The table gives the maximum gap near the Fermi level and distance to the site's neighbours calculated for 13 hafnium-doped crystals. The calculations were performed with the unnamed plane-wave code at the PBE level.

<table>
<tr><th>crystal</th><th>crystal structure</th><th>defect</th><th>max. gap near the Fermi level (eV)</th><th>mean distance to neighbours (Å)</th></tr>
<tr><td>ScAuSn</td><td>half-Heusler</td><td>Hf-doped, cell of 24 atoms</td><td>0.203</td><td>2.7966</td></tr>
<tr><td>ScAlN2</td><td>P-3m1</td><td>Hf-doped, cell of 48 atoms</td><td>0.248</td><td>2.1907</td></tr>
<tr><td>TiCoO3</td><td>R-3</td><td>Hf-doped, cell of 40 atoms</td><td>0.340</td><td>2.0927</td></tr>
<tr><td>V3Bi3N8</td><td>Pm</td><td>Hf-doped, cell of 28 atoms</td><td>0.700</td><td>2.0470</td></tr>
<tr><td>YScInN3</td><td>P3m1</td><td>Hf-doped, cell of 24 atoms</td><td>1.057</td><td>2.2757</td></tr>
<tr><td>V2MoO8</td><td>–</td><td>Hf-doped, sheet, cell of 33 atoms</td><td>1.221</td><td>2.0333</td></tr>
<tr><td>LuYSe2F2</td><td>R-3m</td><td>Hf-doped, cell of 24 atoms</td><td>1.386</td><td>2.7196</td></tr>
<tr><td>ZnSnF6</td><td>Pm</td><td>Hf-doped, cell of 32 atoms</td><td>2.095</td><td>2.0337</td></tr>
<tr><td>ZrTiPb2O6</td><td>Pmm2</td><td>Hf-doped, cell of 40 atoms</td><td>2.396</td><td>2.0576</td></tr>
<tr><td>V2ZnO6</td><td>C2</td><td>Hf-doped, cell of 36 atoms</td><td>2.398</td><td>1.9427</td></tr>
<tr><td>TaNbAl2O8</td><td>Pnc2</td><td>Hf-doped, cell of 48 atoms</td><td>3.012</td><td>2.0990</td></tr>
<tr><td>ZrO2</td><td>P2_1/c</td><td>Hf-doped, cell of 24 atoms</td><td>3.672</td><td>2.1646</td></tr>
<tr><td>LuYAl2O6</td><td>Imm2</td><td>Hf-doped, cell of 40 atoms</td><td>4.359</td><td>2.1945</td></tr>
</table>

The largest maximum gap near the Fermi level in the table is found for Hf-doped LuYAl2O6 (4.359 eV), and the smallest for Hf-doped ScAuSn (0.203 eV). No clear relation between the maximum gap near the Fermi level and the distance to the site's neighbours is apparent in this table. For the 3 crystals that contain scandium, the maximum gap near the Fermi level averages 0.503 eV, against 2.158 eV for all other entries.